Debye temperature, longitudinal speed of sound, Poisson's ratio and Fermi velocity of crystals that contain magnesium

For 9 crystals that contain magnesium I calculated the Debye temperature, longitudinal speed of sound, Poisson's ratio and Fermi velocity with r2SCAN, running the calculations in VASP 6.6.1. The table lists the results.

```
crystal   structure  elastic Debye temperature (K)  longitudinal speed of sound (km/s)  Poisson's ratio  mean Fermi velocity (×10⁵ m/s)
La3Mg    Cu3Au type                         194.94                               3.234             0.23                           3.772
MgCd         P4/mmm                         175.70                               3.423             0.39                          12.940
MgCd           R-3m                         211.83                               3.625             0.34                          12.800
LaMg      CsCl type                         233.41                               3.829             0.24                           3.471
MgCd           Pmma                         256.56                               3.931             0.29                          10.029
MgScAg2     Heusler                         279.33                               4.414             0.33                           5.564
MgNi2Sb     Heusler                         341.40                               5.000             0.34                           6.552
MgNi2Sn     Heusler                         369.24                               5.171             0.32                           6.684
Mg3Ni    Cu3Au type                         407.66                               5.770             0.28                           7.687
```

I see a tendency for crystals with a higher Poisson's ratio to have a higher Fermi velocity too, with some exceptions. This does not hold for MgScAg2 and Mg3Ni: MgScAg2 has the higher Poisson's ratio of the two, 0.33 against 0.28, and still the lower Fermi velocity, 5.564 ×10⁵ m/s against 7.687 ×10⁵ m/s. The Fermi velocity is highest for MgCd (P4/mmm), at 12.940 ×10⁵ m/s, and lowest for LaMg, at 3.471 ×10⁵ m/s.